# Computed Debye temperature and longitudinal speed of sound for a set of crystals of space group Pm that contain sulfur

Using UPET with PET-MAD-S 1.6, we calculated the Debye temperature and longitudinal speed of sound of 11 crystals of space group Pm that contain sulfur. The table summarizes the values. No calculation was needed for the mean atomic mass, since it follows from the formula.

```
crystal,mean atomic mass (u),elastic Debye temperature (K),longitudinal speed of sound (km/s)
Bi4Se3SI4,134.4,100.41,1.822
Pt2Te2SeS,126.1,186.66,2.809
Cd6TeSe3S2,91.9,183.77,3.600
ZnCd3TeSeS2,84.2,203.61,3.780
Zn8Te3Se3S2,75.4,265.01,4.255
Zn6Be4Te6Se3S,73.1,266.19,4.209
Zn3Be2Te3SeS,70.8,279.06,4.333
Zn6TeSe3S2,68.4,287.34,4.503
Mg4Ga2Ag2Se7S,64.8,230.60,4.161
Mg2Cd2TeS3,62.2,231.31,4.342
Li2SeC2SN2,22.1,213.06,3.689
```

At the upper end of the Debye temperature values is Zn6TeSe3S2, with 287.34 K. At the lower end is Bi4Se3SI4, with 100.41 K. In most cases, a higher Debye temperature goes together with a higher longitudinal speed of sound. Comparing Zn6Be4Te6Se3S with Mg2Cd2TeS3 shows an exception. The Debye temperature of Zn6Be4Te6Se3S is higher (266.19 K against 231.31 K), while its longitudinal speed of sound is lower (4.209 km/s against 4.342 km/s).